**Calculated band gap, ionisation energy and electron affinity of films with (100) faces**

Calculated values of the band gap, ionisation energy and electron affinity are reported here for 8 films with (100) faces. All calculations were carried out in GPAW at the PW91 level. The structures used here had been relaxed beforehand with PBEsol.

| crystal | crystal structure | film | band gap (eV) | ionisation energy (eV) | electron affinity (eV) |
|---|---|---|---|---|---|
| Ga2InN3(100) | Cmc2_1 | 9.9 Å | 1.32 | 6.2 | 4.867 |
| Ga2O3(100) | C2/m | 11.9 Å | 2.27 | 7.1 | 4.827 |
| GaPO4(100) | I-4 | 7.4 Å | 3.25 | 8.6 | 5.378 |
| Li3PS4(100) | I-42m | 11.1 Å | 2.28 | 5.8 | 3.475 |
| TaNO(100) | C2/m | 12.4 Å | 2.24 | 6.9 | 4.689 |
| Sc2GeTe3Se(100) | Imm2 | 11.4 Å | 0.53 | 4.8 | 4.239 |
| LiGaO2(100) | Pna2_1 | 8.1 Å | 2.04 | 5.8 | 3.728 |
| TaBiTe4(100) | Pmn2_1 | 7.8 Å | 0.48 | 4.6 | 4.166 |

A tendency is seen for the electron affinity to rise with the ionisation energy: a higher ionisation energy mostly goes with a larger electron affinity. This tendency is not followed by Li3PS4(100) and TaBiTe4(100). Although Li3PS4(100) has the higher ionisation energy (5.8 eV, compared with 4.6 eV for TaBiTe4(100)), its electron affinity of 3.475 eV is smaller than the 4.166 eV of TaBiTe4(100).